Below you'll find longitudinal speed of sound, density and transverse speed of sound for 21 crystals that contain tantalum. These are calculated values. I used SevenNet 0.13.0 with SevenNet-0.

```json
[
  {"crystal": "Ta2WMo", "structure": "Immm", "longitudinal speed of sound (km/s)": 4.38, "density (g/cm³)": 15.645, "transverse speed of sound (km/s)": 1.657},
  {"crystal": "Ba2TaSnO6", "structure": "Fm-3m", "longitudinal speed of sound (km/s)": 5.00, "density (g/cm³)": 7.226, "transverse speed of sound (km/s)": 2.759},
  {"crystal": "TaN", "structure": "I4_1md", "longitudinal speed of sound (km/s)": 6.01, "density (g/cm³)": 14.749, "transverse speed of sound (km/s)": 3.171},
  {"crystal": "TaMoC2", "structure": "P4/mmm", "longitudinal speed of sound (km/s)": 5.83, "density (g/cm³)": 11.436, "transverse speed of sound (km/s)": 2.405},
  {"crystal": "LuScTaNbO8", "structure": "P2", "longitudinal speed of sound (km/s)": 5.70, "density (g/cm³)": 6.950, "transverse speed of sound (km/s)": 2.833},
  {"crystal": "LuTaO4", "structure": "C2/m", "longitudinal speed of sound (km/s)": 5.23, "density (g/cm³)": 7.772, "transverse speed of sound (km/s)": 2.430},
  {"crystal": "Ti2Ta2NbIr5", "structure": "P4/mmm", "longitudinal speed of sound (km/s)": 4.41, "density (g/cm³)": 15.890, "transverse speed of sound (km/s)": 1.618},
  {"crystal": "Ta2NbMoO8", "structure": "P-1", "longitudinal speed of sound (km/s)": 6.10, "density (g/cm³)": 7.582, "transverse speed of sound (km/s)": 2.868},
  {"crystal": "LiTaSe2", "structure": "P6_3/mmc", "longitudinal speed of sound (km/s)": 3.48, "density (g/cm³)": 7.769, "transverse speed of sound (km/s)": 1.759},
  {"crystal": "TaNbP2", "structure": "Pmm2", "longitudinal speed of sound (km/s)": 5.75, "density (g/cm³)": 8.670, "transverse speed of sound (km/s)": 2.849},
  {"crystal": "TaMnAlRu", "structure": "F-43m", "longitudinal speed of sound (km/s)": 5.07, "density (g/cm³)": 10.635, "transverse speed of sound (km/s)": 2.314},
  {"crystal": "TaMo3C4", "structure": "Pm-3m", "longitudinal speed of sound (km/s)": 6.11, "density (g/cm³)": 10.024, "transverse speed of sound (km/s)": 2.236},
  {"crystal": "Ta2V2Si4AsP3", "structure": "I4mm", "longitudinal speed of sound (km/s)": 5.55, "density (g/cm³)": 7.062, "transverse speed of sound (km/s)": 2.338},
  {"crystal": "TaVSi4", "structure": "C2/m", "longitudinal speed of sound (km/s)": 6.25, "density (g/cm³)": 6.857, "transverse speed of sound (km/s)": 3.055},
  {"crystal": "TaAlPb2O6", "structure": "Fm-3m", "longitudinal speed of sound (km/s)": 5.43, "density (g/cm³)": 9.609, "transverse speed of sound (km/s)": 2.909},
  {"crystal": "Ti2TaVO8", "structure": "P1", "longitudinal speed of sound (km/s)": 7.09, "density (g/cm³)": 5.640, "transverse speed of sound (km/s)": 3.685},
  {"crystal": "Ta2WSi6", "structure": "C222", "longitudinal speed of sound (km/s)": 5.52, "density (g/cm³)": 9.194, "transverse speed of sound (km/s)": 2.650},
  {"crystal": "TaWMo2P4", "structure": "Cm", "longitudinal speed of sound (km/s)": 5.62, "density (g/cm³)": 9.487, "transverse speed of sound (km/s)": 2.562},
  {"crystal": "Ta3V2N5", "structure": "P-6m2", "longitudinal speed of sound (km/s)": 5.72, "density (g/cm³)": 11.636, "transverse speed of sound (km/s)": 2.538},
  {"crystal": "ZrTaC2", "structure": "P4/mmm", "longitudinal speed of sound (km/s)": 6.98, "density (g/cm³)": 10.188, "transverse speed of sound (km/s)": 3.809},
  {"crystal": "Ta3Co3SiGe2", "structure": "P-6", "longitudinal speed of sound (km/s)": 4.51, "density (g/cm³)": 11.791, "transverse speed of sound (km/s)": 1.885}
]
```

Of all these crystals, ZrTaC2 has the highest transverse speed of sound and Ti2Ta2NbIr5 the lowest. The values are 3.809 km/s and 1.618 km/s. Crystals with a higher transverse speed of sound mostly have a higher longitudinal speed of sound as well. It's a tendency, not a rule. Compare TaAlPb2O6 with TaMo3C4. TaAlPb2O6 has a higher transverse speed of sound (2.909 km/s against 2.236 km/s). Its longitudinal speed of sound, though, is lower: 5.43 km/s against 6.11 km/s. Ba2TaSnO6 does not follow the tendency either, compared with TaMoC2. Its transverse speed of sound is higher, at 2.759 km/s against 2.405 km/s. Its longitudinal speed of sound is lower, though, at 5.00 km/s against 5.83 km/s.